# Effective hole mass and band gap for a set of crystals that contain germanium

Listed below are 7 crystals that contain germanium with their effective hole mass and band gap. The values were calculated in GPAW at the TASK level. Before these calculations, all structures had been relaxed with PBE. No calculation was needed for the mean atomic mass, which followed from the formula.

\begin{tabular}{lrrr}
\hline
crystal & hole mass (mₑ) & band gap (eV) & mean atomic mass (u) \\
\hline
InGe2SbTe5 (Cm) & 0.3 & 0.467 & 113.3 \\
MnCu2GeS4 (Pmn2\_1) & 0.6 & 1.049 & 47.9 \\
Zn2SiGeP4 (I-4) & 0.3 & 1.685 & 44.4 \\
GeSnO4 (Cmmm) & 1.3 & 2.035 & 42.6 \\
MgTi2GeO6 (R3) & 3.7 & 2.073 & 28.9 \\
GeSiC2 (P3m1) & 0.5 & 2.371 & 31.2 \\
Zr2SiGeO8 (Cmm2) & 2.0 & 3.788 & 34.3 \\
\hline
\end{tabular}

In most cases, a larger effective hole mass went with a lower mean atomic mass. The tendency did not hold for GeSnO4 and GeSiC2. GeSnO4 had an effective hole mass of 1.3 mₑ and a mean atomic mass of 42.6 u, while GeSiC2 had 0.5 mₑ and 31.2 u, so the larger effective hole mass came with the higher mean atomic mass. Splitting the table into the 3 crystals that contain oxygen and the rest gave mean effective hole masses of 2.3 mₑ and 0.4 mₑ.